Computed mean nearest-neighbour distance and surface energy of films that contain caesium

The table below lists the mean nearest-neighbour distance and surface energy of 11 films that contain caesium. All values were calculated with PBEsol in VASP.

| crystal | crystal structure | film | mean nearest-neighbour distance (Å) | surface energy (J/m²) |
|---|---|---|---|---|
| CsRb3(110) | Fm-3m | 8.0 Å | 4.764 | 0.09 |
| CsCNO(100) | Pnma | 11.7 Å | 1.670 | 0.10 |
| CsMgCl3(10-10) | P6_3/mmc | 6.2 Å | 2.673 | 0.11 |
| CsClO3(11-20) | R3m | 9.5 Å | 1.827 | 0.14 |
| Cs2BrClO6(010) | Cm | 12.8 Å | 1.896 | 0.15 |
| Cs2O(11-20) | R-3m | 12.4 Å | 2.681 | 0.20 |
| CsRbCu2O4(010) | Amm2 | 12.7 Å | 2.065 | 0.21 |
| Cs2RbKS6(010) | Cm | 11.4 Å | 2.542 | 0.24 |
| CsInO2(11-20) | P6_3/mmc | 5.1 Å | 2.267 | 0.53 |
| CsLuS2(11-20) | P6_3/mmc | 5.9 Å | 2.758 | 0.65 |
| CsRbPt3S4(110) | Fmm2 | 8.3 Å | 2.542 | 0.91 |

The surface energy and the mean nearest-neighbour distance did not appear to be related in any clear way. Splitting the table into the 3 crystals that contain sulfur and the rest gave a mean surface energy of 0.60 J/m² for the first group and 0.19 J/m² for the second.